### Crystals that contain oxygen, calculated band gap, mean nearest-neighbour distance and density

Calculated values of band gap, mean nearest-neighbour distance and density for 10 crystals that contain oxygen follow. Method: r2SCAN. Program: VASP 6.6.1. These calculations say nothing about whether every crystal listed can be made. Some of them exist only on paper.

| crystal | band gap (eV) | mean nearest-neighbour distance (Å) | density (g/cm³) |
|---|---|---|---|
| TiSi3O8 (C2/m) | 2.21 | 1.79 | 4.27 |
| Y3Ta2Al3O14 (C2) | 3.95 | 1.85 | 5.13 |
| YAl2CNO (R-3m) | 0.56 | 1.99 | 4.19 |
| Y4SiO8 (C2/m) | 4.05 | 2.03 | 4.78 |
| HgSb2O6 (P-31m) | 1.12 | 2.04 | 7.48 |
| HfSnO4 (P2_1/c) | 3.33 | 2.06 | 8.13 |
| CsLiTa2O6 (P4/mmm) | 2.44 | 2.17 | 7.60 |
| LaIn4Bi3O12 (Pm) | 3.28 | 2.19 | 8.48 |
| BaNb2PbO6 (P4/mmm) | 0.00 | 2.21 | 7.66 |
| ZnCd2O3 (P-3m1) | 0.32 | 2.26 | 7.80 |

Of these crystals, ZnCd2O3 has the largest mean nearest-neighbour distance, at 2.26 Å, and TiSi3O8 the smallest mean nearest-neighbour distance, at 1.79 Å. A higher density tends to go with a larger mean nearest-neighbour distance. Against this, HfSnO4 has a higher density than BaNb2PbO6 (8.13 g/cm³ against 7.66 g/cm³) but a smaller mean nearest-neighbour distance (2.06 Å against 2.21 Å). The same reversal holds for LaIn4Bi3O12 relative to ZnCd2O3: a higher density (8.48 g/cm³ against 7.80 g/cm³) together with a smaller mean nearest-neighbour distance (2.19 Å against 2.26 Å).